The unnamed code was used with r2SCAN for all entries. The table holds change in volume per atom and substitution energy. It covers 9 point defects in crystals that contain carbon.

| crystal | crystal structure | defect | change in volume (%) | substitution energy (eV) |
|---|---|---|---|---|
| Zr5Sn2C3 | R-3m | N-doped, cell of 30 atoms | -0.6 | -1.5 |
| Ti3SiC2 | P6_3/mmc | O-doped, cell of 48 atoms | -0.5 | -3.5 |
| Si3Ge2SnC2 | P3m1 | Al-doped, cell of 32 atoms | 0.1 | -1.6 |
| Ge3SnC4 | Pm | Ga-doped, cell of 32 atoms | 0.2 | -0.4 |
| TaWC | P3m1 | O-doped, cell of 27 atoms | 0.3 | 0.0 |
| ZrHf3C4 | Pmmm | Na-doped, cell of 32 atoms | 0.4 | 7.1 |
| Y2CO | R-3m | F-doped, cell of 28 atoms | 0.5 | 0.4 |
| Sc2C | CdI2 type | Na-doped, cell of 27 atoms | 1.3 | 2.4 |
| TaVC2 | R-3m | Pb-doped, cell of 28 atoms | 3.2 | 8.5 |

The change in volume per atom tends to follow the substitution energy. Crystals whose substitution energy is higher mostly have a change in volume per atom that is larger. Not every pair fits. N-doped Zr5Sn2C3 has the higher substitution energy, -1.5 eV compared with -3.5 eV for O-doped Ti3SiC2. Its change in volume per atom, -0.6 %, is smaller than the -0.5 % of O-doped Ti3SiC2.